This page gives calculated electron affinity and band gap for 15 sheets that contain tellurium. The calculations were done in VASP at the HSE06 level. These calculations start from structures that had already been relaxed with r2SCAN+D3(BJ).

| crystal | form | electron affinity (eV) | band gap (eV) |
|---|---|---|---|
| InTe | parallel, Te over Te | 3.728 | 1.9 |
| ThTe2I2 | 2 layers | 4.054 | 1.8 |
| MoTeSe | single layer | 3.660 | 1.7 |
| Bi2Te2S | single layer | 4.386 | 1.5 |
| WMoTeSe3 | 2 layers | 3.520 | 1.4 |
| ThTe3 | 2 layers | 4.659 | 1.3 |
| MnBi2Te4 | 2 layers | 3.877 | 1.2 |
| Bi4Sb2Te9 | single layer | 4.320 | 1.1 |
| Sb2Te3 | single layer | 4.184 | 1.1 |
| Sb6Te7Se2 | single layer | 4.311 | 1.0 |
| CrSiTe3 | single layer | 4.321 | 1.0 |
| Bi2Te3 | 3 layers | 4.430 | 0.9 |
| Sb2TeSe2 | turned 180°, Se over Te | 4.608 | 0.9 |
| CrGeTe3 | 2 layers | 4.412 | 0.9 |
| BiSbTe2Se | 2 layers | 4.441 | 0.8 |

The band gap ranges from 0.8 eV for BiSbTe2Se up to 1.9 eV for InTe. On the whole, the electron affinity and the band gap move in opposite directions: a larger electron affinity tends to come with a smaller band gap.

ThTe3 and Sb6Te7Se2 do not follow this. The electron affinity of ThTe3 is larger (4.659 eV versus 4.311 eV), but its band gap of 1.3 eV is larger than the 1.0 eV of Sb6Te7Se2. Likewise, Bi2Te2S has the larger electron affinity when set against Sb2Te3 (4.386 eV and 4.184 eV), yet its band gap is larger, with 1.5 eV for Bi2Te2S and 1.1 eV for Sb2Te3. Crystals that contain antimony (5 of them) have a mean band gap of 1.0 eV, compared with 1.4 eV for the others.